We consider 11 crystals of space group C2. Their mean nearest-neighbour distance, band gap and density were calculated with VASP at the PBEsol level and are listed below. The band gaps obtained with PBEsol should be read with the understanding that they are usually smaller than measured ones.

```
crystal      mean nearest-neighbour distance (Å)  band gap (eV)  density (g/cm³)
WSnS5                                       2.29           0.22             3.39
LiAl4Cu3O8                                  1.80           1.23             4.00
CsRbTiI3Br3                                 2.87           0.68             4.48
ZnGa2Se2S2                                  2.33           1.75             4.61
Cu4SiSn3P8                                  2.30           0.00             4.63
Al2Ag2SO3                                   1.98           0.72             5.08
InSbTe2Se                                   2.75           0.00             6.22
HfTi5C2N2                                   2.10           0.00             6.63
HfSi3Pb2N8                                  1.81           0.16             7.47
ZrTiNb4N6                                   2.14           0.00             7.83
CoCu                                        2.44           0.00             9.35
```

On the whole, the crystals with the larger band gap are those with the lower density. ZnGa2Se2S2 and WSnS5 form an exception: with band gap values of 1.75 eV and 0.22 eV, the density of ZnGa2Se2S2 (4.61 g/cm³) is higher than that of WSnS5 (3.39 g/cm³). Of the crystals in the table, 3 contain sulfur. Their mean band gap is 0.90 eV, and that of the others 0.26 eV.